# Calculated minimum direct gaps of crystals that contain oxygen

Using VASP 6.6.1, I obtained the minimum direct gaps of 8 crystals that contain oxygen at the QSGW level. These calculated values are listed in the table. The crystal structures were relaxed beforehand with HSE06. Unlike the other columns, the mean atomic mass is not a result of the calculations but is fixed by the formula.

| crystal | minimum direct gap (eV) | mean atomic mass (u) |
|---|---|---|
| WO3 (P4/nmm) | 2.369 | 58 |
| SnO2 (rutile) | 4.082 | 50 |
| CdSnO3 (R-3) | 3.826 | 56 |
| SnO2 (Pa-3) | 3.638 | 50 |
| CuScO2 (R-3m) | 4.839 | 35 |
| BaSrScSbO6 (R3) | 7.136 | 49 |
| SnSiO4 (F-43m) | 8.217 | 35 |
| SiGeO4 (I-4) | 9.800 | 27 |

- The calculated minimum direct gap is smallest for WO3, with 2.369 eV, and largest for SiGeO4, with 9.800 eV.
- On the whole, the mean atomic mass falls as the minimum direct gap rises: where the minimum direct gap is larger, the mean atomic mass is mostly lower.
- This does not hold for CdSnO3 and SnO2 (Pa-3). Although CdSnO3 has the larger minimum direct gap (3.826 eV against 3.638 eV), its mean atomic mass (56 u) is higher than that of SnO2 (Pa-3) (50 u).